Mean nearest-neighbour distance, density of states near the Fermi level and net spin moment per atom of films with (100) faces

Here we compare 6 films with (100) faces. For each, the table gives the mean nearest-neighbour distance, density of states near the Fermi level and net spin moment per atom. These were calculated with PBE, using VASP 6.6.1.

| crystal | crystal structure | film | mean nearest-neighbour distance (Å) | DOS within 0.2 eV of the Fermi level (states/eV per atom) | net moment per atom (μB) |
|---|---|---|---|---|---|
| FeRh2Sb(100) | I4/mmm | 8.1 Å | 2.6423 | 0.828 | 0.921 |
| Ni3Pd(100) | Pmmn | 4.2 Å | 2.4715 | 1.870 | 0.603 |
| Fe2CoNi3(100) | C2 | 8.1 Å | 2.4386 | 1.030 | 1.523 |
| Fe3Co2Ni(100) | Cmmm | 7.8 Å | 2.4229 | 0.948 | 2.114 |
| CaCo2As2(100) | I4/mmm | 8.0 Å | 2.4034 | 0.668 | 0.000 |
| TiVO4(100) | P-42_1m | 4.6 Å | 1.8089 | 0.355 | 0.167 |

The density of states near the Fermi level and the mean nearest-neighbour distance tend to go together. A higher density of states near the Fermi level mostly comes with a larger mean nearest-neighbour distance. Fe2CoNi3(100) and FeRh2Sb(100) do not fit the tendency. Fe2CoNi3(100) has a higher density of states near the Fermi level (1.030 states/eV per atom, against 0.828 states/eV per atom for FeRh2Sb(100)). Its mean nearest-neighbour distance is smaller all the same (2.4386 Å, against 2.6423 Å). The range of the density of states near the Fermi level runs from 0.355 states/eV per atom for TiVO4(100) to 1.870 states/eV per atom for Ni3Pd(100).